# Distance to the site's neighbours, density of states near the Fermi level and change in volume per atom: results for point defects in crystals that contain sulfur

This table holds distance to the site's neighbours, density of states near the Fermi level and change in volume per atom for 6 point defects in crystals that contain sulfur. The calculations used r2SCAN+rVV10 as implemented in the unnamed plane-wave code.

| crystal | crystal structure | defect | mean distance to neighbours (Å) | DOS within 0.4 eV of the Fermi level (states/eV per atom) | change in volume (%) |
|---|---|---|---|---|---|
| VWS4 | P-6m2 | 6.25% Br | 2.566 | 0.3 | 0.525 |
| HfNbS4 | P-3m1 | Ta-doped, cell of 24 atoms | 2.485 | 0.3 | −0.024 |
| ReMo3S8 | Pmm2 | 3.12% Br | 2.626 | 0.3 | 0.550 |
| TaWMo2S8 | Pmm2 | Cl-doped, cell of 24 atoms | 2.488 | 0.3 | −1.463 |
| TaMoS4 | P-6m2 | 25% Sb | 2.593 | 0.2 | 2.658 |
| Cu3AsS4 | I-42m | Bi-doped, cell of 32 atoms | 2.570 | 0.3 | 2.945 |

The distance to the site's neighbours is largest for ReMo3S8 with 3.12% Br, with 2.626 Å, and smallest for Ta-doped HfNbS4, with 2.485 Å. In most cases, the crystal with the larger distance to the site's neighbours also has the larger change in volume per atom.

Compare ReMo3S8 with 3.12% Br and Bi-doped Cu3AsS4. ReMo3S8 with 3.12% Br has a larger distance to the site's neighbours (2.626 Å, against 2.570 Å for Bi-doped Cu3AsS4), but a smaller change in volume per atom (0.550 %, against 2.945 %). The distance to the site's neighbours of VWS4 with 6.25% Br is 2.566 Å, close to the 2.570 Å of Bi-doped Cu3AsS4. Yet the change in volume per atom is 0.525 % for VWS4 with 6.25% Br and 2.945 % for Bi-doped Cu3AsS4.